Table: formation energy and Poisson's ratio of crystals that contain zirconium

We calculated formation energy and Poisson's ratio for 9 crystals that contain zirconium. The method was PET-MAD-S 1.6 and the program was UPET 0.3.1. The results are collected in the table below.

| crystal | structure | formation energy (eV/atom) | Poisson's ratio |
|---|---|---|---|
| ZrAl4Cu | Cmme | -0.057 | 0.40 |
| ZrTaV4 | Pmma | -0.021 | 0.34 |
| Zr2TaSi3C6 | P3m1 | -0.164 | 0.33 |
| ZrTaNb2N4 | R3m | -1.317 | 0.32 |
| ZrRuSi2 | Pmc2_1 | -0.572 | 0.26 |
| ZrAlAg | Imma | -0.339 | 0.25 |
| Zr4Hf3N7 | C2/m | -1.957 | 0.24 |
| Zr3Hf3CN5 | Cm | -1.792 | 0.22 |
| Zr3Hf3CN5 | P31m | -1.793 | 0.22 |

For the formation energy, the two ends of the range are ZrTaV4 and Zr4Hf3N7. ZrTaV4 sits at the top with -0.021 eV/atom, and Zr4Hf3N7 sits at the bottom with -1.957 eV/atom. Sorting the rows by Poisson's ratio reveals a pattern. Crystals whose Poisson's ratio is higher tend to have a formation energy that is higher, though not in every case. ZrTaNb2N4 and ZrAlAg go against this tendency. ZrTaNb2N4 has the higher Poisson's ratio of the two (0.32 and 0.25), but its formation energy of -1.317 eV/atom is lower than that of ZrAlAg, which is -0.339 eV/atom. The 4 crystals that contain nitrogen have a mean formation energy of -1.715 eV/atom. For the rest, the mean is -0.231 eV/atom.

These results come from calculations alone. They do not show that all of the crystals can be made, and some have only ever existed on paper.